Here we have calculated the energy above the bulk, electron affinity and band gap for 9 sheets that contain bromine, using rev-vdW-DF2 as the method and VASP 6.6.1 as the program, and collected the results in a table.

```
crystal           form  energy above the bulk (J/m²)  electron affinity (eV)  band gap (eV)
InBr          2 layers                          0.33                   3.160          1.478
AuBr          3 layers                          0.25                   4.035          1.458
CdPbBr4   single layer                          0.19                   4.119          2.825
BiBr3         2 layers                          0.18                   4.463          2.784
PbBrF         2 layers                          0.38                   4.491          2.740
GePbPBr       2 layers                          0.34                   4.799          0.602
CrBr3         3 layers                          0.24                   4.939          1.377
CdNi2Br6      2 layers                          0.23                   5.542          0.748
WBr2O2    single layer                          0.11                   6.264          0.664
```

The electron affinity and the band gap generally move in opposite directions here: where the electron affinity is larger, the band gap is usually smaller. An exception can be found in CdPbBr4 and InBr. With 4.119 eV, CdPbBr4 has a larger electron affinity than InBr with 3.160 eV, yet its band gap (2.825 eV) is larger than the band gap of InBr (1.478 eV).